We calculated the shear modulus and elastic constant C13 of 10 crystals that contain phosphorus with PET-MAD-S 1.6, using UPET. The results are shown in the table below.

```
crystal       structure  shear modulus (GPa)  C13 (GPa)
K2Mg2SbP           P3m1                 12.3          6
Rb2Mg2SbP          P4mm                 18.1         13
SrMg2P2           P-3m1                 44.4         25
Al3In3Sb4P2        P3m1                 25.6         30
CaCd2P2           P-3m1                 34.8         31
In4AsP3            P3m1                 28.7         35
Hg2PbP2           P-4m2                 16.2         49
AlCuSn2P4           I-4                 35.8         56
Al2Ga3InP3N3       P31m                 63.1         64
NbVPC             P-6m2                142.8        144
```

In this table, a higher shear modulus mostly comes with a higher elastic constant C13. We should read this as a tendency, since not every pair of crystals follows it. One exception is given by SrMg2P2 and Hg2PbP2, with values of shear modulus of 44.4 GPa and 16.2 GPa and values of elastic constant C13 of 25 GPa and 49 GPa. Here the crystal with the higher shear modulus, SrMg2P2, has the lower elastic constant C13. We can split the table into two groups. The 3 crystals that contain magnesium have an average elastic constant C13 of 15 GPa, and the other crystals average 58 GPa.